This table collects calculated volume per atom and effective hole mass for 6 crystals that contain titanium, obtained with LDA in VASP. Unlike the other columns, the mean atomic mass is not calculated but taken from the formula.

| crystal | structure | volume per atom (Å³) | hole mass (mₑ) | mean atomic mass (u) |
|---|---|---|---|---|
| TiPtSn | half-Heusler | 19.10 | 0.7 | 121 |
| ZrTi2Pb3O9 | P4mm | 12.72 | 0.5 | 64 |
| TiGeC2 | P6_3mc | 12.21 | 1.5 | 36 |
| Ti3Si5C8 | P-4 | 11.11 | 1.4 | 24 |
| HfTiO4 | Cmmm | 11.09 | 2.0 | 48 |
| ZrHf2TiO8 | Pmm2 | 10.35 | 1.6 | 52 |

In general, the volume per atom is smaller where the effective hole mass is larger. TiPtSn and ZrTi2Pb3O9 are one exception to this tendency: TiPtSn has the larger effective hole mass (0.7 mₑ against 0.5 mₑ), yet its volume per atom is larger (19.10 Å³ against 12.72 Å³). Crystals that contain oxygen, 3 in number, have a mean volume per atom of 11.39 Å³, while the rest average 14.14 Å³.